**Table of effective hole mass and minimum direct gap for crystals that contain lead**

Listed below are 9 crystals that contain lead. Their effective hole mass and minimum direct gap were calculated in SIESTA with PBE.

```
crystal	hole mass (mₑ)	minimum direct gap (eV)
Pb3TeSeS (Imm2)	0.132	0.45
CdPb3S4 (R-3m)	0.322	0.77
Zn5PbSe6 (P3m1)	0.449	1.19
HgPb3Te4 (R3m)	0.460	0.85
Zr2TiPb3O9 (Amm2)	0.594	2.90
KPbCO3F (P-6m2)	0.725	3.72
YTaPb2O6 (Amm2)	0.768	3.14
Sr2TiPbO6 (Amm2)	1.436	1.48
SiGe2PbO8 (P3)	3.108	1.68
```

Mostly, a crystal with a larger effective hole mass also has a larger minimum direct gap. SiGe2PbO8 and KPbCO3F go against this. SiGe2PbO8 has the larger effective hole mass (3.108 mₑ against 0.725 mₑ) but a smaller minimum direct gap (1.68 eV against 3.72 eV). The largest effective hole mass belongs to SiGe2PbO8 at 3.108 mₑ, the smallest effective hole mass to Pb3TeSeS at 0.132 mₑ.